### The density and volume per atom of crystals that contain phosphorus

Calculations with MACE-MPA-0 in MACE give the density and volume per atom of the 16 crystals that contain phosphorus listed in the table below.

| crystal | structure | density (g/cm³) | volume per atom (Å³) |
|---|---|---|---|
| Ag6AsPO6 | R3 | 7.0 | 14.38 |
| In6PN5 | P31m | 6.3 | 17.37 |
| Ga3SbPN | Cm | 5.3 | 19.67 |
| In7As3P4 | R3m | 4.9 | 27.93 |
| Al2SbP | R-3m | 4.4 | 19.50 |
| AlIn2AsP2 | Cm | 4.3 | 25.33 |
| Al4BiSbP2 | Pmm2 | 4.1 | 25.44 |
| B3SbP4 | P-4m2 | 3.9 | 14.90 |
| Ga2B3P3N2 | Cm | 3.9 | 12.56 |
| LiZr2PO6 | P4/mmm | 3.8 | 13.99 |
| ScPO4 | I4_1/amd | 3.5 | 10.93 |
| Al3Ga3AsP5 | Pmm2 | 3.4 | 21.22 |
| YAlP2 | P3m1 | 2.9 | 25.39 |
| Si3P4 | Fd-3m | 2.9 | 17.26 |
| NaTi2PC | P4mm | 2.8 | 19.34 |
| Na2PClO8 | P3 | 1.3 | 24.93 |

One looks in vain here for a clear link between the volume per atom and the density. The density of a crystal is its mean atomic mass divided by its volume per atom. With the mass in u and the volume in Å³, multiplying this quotient by 1.6605 gives the density in g/cm³. A similar volume per atom does not mean a similar density, as Ga3SbPN and NaTi2PC show. Their volume per atom is 19.67 Å³ and 19.34 Å³, their density 5.3 g/cm³ and 2.8 g/cm³.